### Calculated values of volume per atom and density for crystals that contain silicon

We calculated the volume per atom and density of 14 crystals that contain silicon with r2SCAN, using GPAW 26.7.0, and collect the results in the table below. The mean atomic mass is determined by the composition and is therefore not an outcome of the calculations.

| crystal | mean atomic mass (u) | volume per atom (Å³) | density (g/cm³) |
|---|---|---|---|
| SiGe6Sn (P3m1) | 72.82 | 23.94 | 5.051 |
| Mg7CdSi4 (P-43m) | 32.91 | 21.22 | 2.575 |
| Si2Ge (Imm2) | 42.93 | 21.02 | 3.391 |
| Si3Bi (Im-3m) | 73.31 | 20.85 | 5.840 |
| ZnCu2SiS4 (I-4) | 43.60 | 18.00 | 4.022 |
| SiO2 (Fd-3m) | 20.03 | 17.17 | 1.937 |
| Zr2TiPtSi4 (Pm) | 67.22 | 16.89 | 6.607 |
| HfPdSi (Pnma) | 104.33 | 16.10 | 10.764 |
| TiNbSi2Ge2 (C2) | 57.03 | 15.13 | 6.258 |
| TiSi (CsCl type) | 37.98 | 14.91 | 4.228 |
| Si5PbC6 (Cm) | 34.97 | 11.48 | 5.061 |
| SiC (R-3m) | 20.05 | 11.00 | 3.026 |
| SiGePb2O8 (I-4) | 53.59 | 10.97 | 8.115 |
| Si3PbO8 (Immm) | 34.95 | 9.33 | 6.223 |

The density and the mean atomic mass are positively correlated: where the density is higher, the mean atomic mass is usually higher too. Comparing SiGePb2O8 and Si3Bi shows a deviation from this behaviour, since SiGePb2O8 combines a higher density (8.115 g/cm³ against 5.840 g/cm³) with a mean atomic mass that is lower (53.59 u against 73.31 u). Si3Bi has the heavier atoms, yet it is less dense than SiGePb2O8. The reason is the volume per atom, 20.85 Å³ for Si3Bi and 10.97 Å³ for SiGePb2O8, which rises by more than the mass does, and density is simply the mean atomic mass divided by this volume. A comparison of SiGe6Sn and Si5PbC6 reveals a clear difference in mean atomic mass (72.82 u and 34.97 u) despite nearly equal values of the density (5.051 g/cm³ and 5.061 g/cm³).